Computed density of states near the Fermi level and maximum atomic spin moment across point defects in crystals that contain vanadium

This table covers 15 point defects in crystals that contain vanadium. Their density of states near the Fermi level and maximum atomic spin moment come from LDA calculations run in SIESTA. All calculations use structures previously relaxed with PBE+D3(BJ).

```
crystal   crystal structure                                               defect  DOS within 0.4 eV of the Fermi level (states/eV per atom)  max. spin moment of an atom (μB)
VWS4                  P-6m2                          W vacancy, cell of 23 atoms                                                        0.7                             0.268
VSe2              CdI2 type                          V vacancy, cell of 23 atoms                                                        0.7                             0.002
VSbS4                 P-6m2                           Hg-doped, cell of 24 atoms                                                        0.7                             0.045
NbVS4                 P-6m2                         Nb vacancy, cell of 23 atoms                                                        0.7                             0.006
V2TeSeS2               P3m1                                               25% Sc                                                        0.6                             0.814
TaVS4                 P-6m2                           Sb-doped, cell of 24 atoms                                                        0.6                             0.495
VWSe2S2               P-6m2                           Sb-doped, cell of 24 atoms                                                        0.5                             0.110
VSnS4                  P2/m                           Al-doped, cell of 24 atoms                                                        0.5                             0.631
NbVSnS6                  Cm  S vacancy (next to 2 Nb and 1 Sn), cell of 26 atoms                                                        0.5                             0.707
VMoTeS3                P3m1                           Cr-doped, cell of 24 atoms                                                        0.5                             0.001
VMoS4                 P-6m2                           Cl-doped, cell of 24 atoms                                                        0.4                             0.000
VMoSe2S2               P3m1    S-on-Se antisite (next to 3 Mo), cell of 24 atoms                                                        0.4                             0.082
VW2MoS8                Pmm2                           Al-doped, cell of 24 atoms                                                        0.4                             0.001
VWSeS3                 P3m1                           Cr-doped, cell of 24 atoms                                                        0.4                             0.035
VWO4                  P-6m2                            N-doped, cell of 24 atoms                                                        0.3                             0.521
```

In this table, the density of states near the Fermi level and the maximum atomic spin moment show no clear relation. The 4 crystals that contain molybdenum have a mean maximum atomic spin moment of 0.021 μB, the others one of 0.330 μB.